Listed here are 11 films that contain silicon together with their density of states near the Fermi level and work function, each value having been calculated at the LDA level in SIESTA 5.4.2. Before the calculations, the structures were relaxed with PBE.

| crystal | crystal structure | film | DOS within 0.2 eV of the Fermi level (states/eV per atom) | work function (eV) |
|---|---|---|---|---|
| CoPdSiGe(110) | P4mm | 4.6 Å | 0.86 | 5.00 |
| NiPtSi2(010) | Pmn2_1 | 10.8 Å | 0.33 | 4.98 |
| TiPtSi2(010) | Pmc2_1 | 4.7 Å | 0.81 | 4.88 |
| CoNiRuSi6(100) | Imm2 | 3.8 Å | 0.50 | 4.78 |
| TaW2Si6(001) | Fmmm | 20.7 Å | 0.38 | 4.56 |
| ZrTiSi4(010) | Amm2 | 5.4 Å | 0.78 | 4.34 |
| TaSi2(0001) | P6_222 | 6.6 Å | 0.86 | 4.32 |
| ZrSi2(001) | Cmcm | 5.5 Å | 0.51 | 4.28 |
| TaSiC2(11-20) | R3m | 9.6 Å | 0.27 | 4.16 |
| TiSi(010) | Pnma | 5.5 Å | 0.63 | 4.10 |
| ScZr3Si4(100) | Imm2 | 3.8 Å | 1.02 | 3.68 |

The extremes of the density of states near the Fermi level in this set are ScZr3Si4(100), at 1.02 states/eV per atom, and TaSiC2(11-20), at 0.27 states/eV per atom, the former being the highest and the latter the lowest. Within this set, the density of states near the Fermi level does not follow the work function in any recognizable way. With work functions of 4.32 eV and 4.28 eV, TaSi2(0001) and ZrSi2(001) are almost alike in this respect, whereas their densities of states near the Fermi level, 0.86 states/eV per atom and 0.51 states/eV per atom, are clearly apart.